The following 11 crystals of space group P4/mmm were calculated with MACE-MPA-0 in MACE. The table gives their maximum zone-centre phonon frequency without LO shift, elastic constant C44, elastic constant C33 and elastic constant C13.

```
crystal    max. phonon at Γ, no LO shift (cm⁻¹)  C44 (GPa)  C33 (GPa)  C13 (GPa)
FePdIr6                                   198.0        193     494.14      231.2
La2YAl3O9                                 759.2        138     336.69      126.0
SrZrAl2O6                                 819.8        134     346.90       97.3
NbCo2Ru                                   206.1        132     273.64      196.8
CoNi6Cu                                   267.4        130     273.79      159.8
Fe2PtRu                                   199.1        113     253.99      170.4
HfAlCo2                                   327.3         96     276.28      132.8
CuPdIr4                                   232.8         84     212.61      144.4
Ni6PbSb                                   215.3         78     226.32      117.0
GaRh5P                                    316.3         76     322.10      169.6
VWN2                                      387.3         11     618.01      153.9
```

There is an inverse tendency: where the elastic constant C13 is higher, the maximum zone-centre phonon frequency without LO shift is usually lower. VWN2 is an exception to this: its elastic constant C13 is higher than that of Ni6PbSb (153.9 GPa against 117.0 GPa), yet its maximum zone-centre phonon frequency without LO shift is higher (387.3 cm⁻¹ against 215.3 cm⁻¹). Averaged over the 3 crystals that contain aluminium, the maximum zone-centre phonon frequency without LO shift is 635.4 cm⁻¹. For the rest of the table the mean is 252.8 cm⁻¹.